Table of electron affinity, minimum direct gap and ionisation energy for films that contain magnesium

Listed below are the electron affinity, minimum direct gap and ionisation energy of 12 films that contain magnesium. The numbers come from calculations with PBE0@PBE as the method and GPAW as the code. The geometries come from a prior relaxation with r2SCAN, a method other than the one used for the properties.

| crystal | crystal structure | film | electron affinity (eV) | minimum direct gap (eV) | ionisation energy (eV) |
|---|---|---|---|---|---|
| Mg3SnPb2Se6(010) | C2/m | 12.4 Å | 2.965 | 2.0 | 4.97 |
| Mg3P2(111) | Pn-3m | 3.5 Å | 2.369 | 2.8 | 5.13 |
| Mg3Zn2CdTe6(10-10) | P31m | 20.1 Å | 3.188 | 3.1 | 6.34 |
| MgCdSeS(11-20) | P3m1 | 10.4 Å | 3.336 | 3.5 | 6.88 |
| MgZnSe2(11-20) | P3m1 | 10.4 Å | 3.016 | 4.0 | 6.98 |
| Mg4PBr5(10-10) | P-62m | 20.4 Å | 2.722 | 4.0 | 6.49 |
| MgTe(11-20) | wurtzite | 13.7 Å | 2.644 | 4.1 | 6.72 |
| MgSb2O6(100) | P4_2/mnm | 4.7 Å | 5.555 | 4.2 | 9.77 |
| MgBeSe2(11-20) | P3m1 | 7.8 Å | 2.257 | 4.7 | 6.96 |
| MgGeO2(001) | Pnma | 5.0 Å | 2.327 | 5.3 | 7.08 |
| MgO(001) | rock salt | 10.5 Å | 0.980 | 5.9 | 6.89 |
| BaMgC2O6(11-20) | R-3m | 5.0 Å | 1.727 | 6.5 | 8.25 |

The minimum direct gap spans from 2.0 eV for Mg3SnPb2Se6(010) to 6.5 eV for BaMgC2O6(11-20). In most pairs of crystals, the one with the higher ionisation energy also has the larger minimum direct gap. The ionisation energy of MgSb2O6(100) is higher than that of MgO(001), 9.77 eV compared with 6.89 eV, and still its minimum direct gap is smaller: 4.2 eV for MgSb2O6(100), 5.9 eV for MgO(001). With an ionisation energy of 6.88 eV for MgCdSeS(11-20) and 6.89 eV for MgO(001), the two crystals are almost alike in this respect, yet their minimum direct gap differs markedly, 3.5 eV compared with 5.9 eV. Averaged over the 4 crystals that contain oxygen, the minimum direct gap is 5.5 eV, and over the remaining ones it is 3.5 eV.